### Bulk moduli of crystals of two elements

For 9 crystals of two elements, we calculated the bulk moduli. The calculations used r2SCAN and were carried out in the unnamed code. The mean atomic mass is not a computed result. It follows directly from each formula.

| crystal | mean atomic mass (u) | bulk modulus (GPa) |
|---|---|---|
| PtPb (P6_3/mmc) | 201.14 | 105 |
| ZrIr2 (Fd-3m) | 158.55 | 265 |
| AuAg (R-3m) | 152.42 | 129 |
| Nb3Ir (Pm-3n) | 117.73 | 233 |
| IrB (P-6m2) | 101.52 | 317 |
| GaSb (I-4m2) | 95.74 | 58 |
| WP2 (Cmc2_1) | 81.93 | 197 |
| HfO2 (P4_2/mnm) | 70.16 | 224 |
| CrGe (P2_13) | 62.31 | 132 |

Of all the crystals here, IrB has the highest bulk modulus, at 317 GPa. GaSb has the lowest, at 58 GPa. There is no clear link between the bulk modulus and the mean atomic mass in these crystals. The mean bulk modulus comes to 272 GPa for the 3 crystals that contain iridium. It comes to 141 GPa for all the others.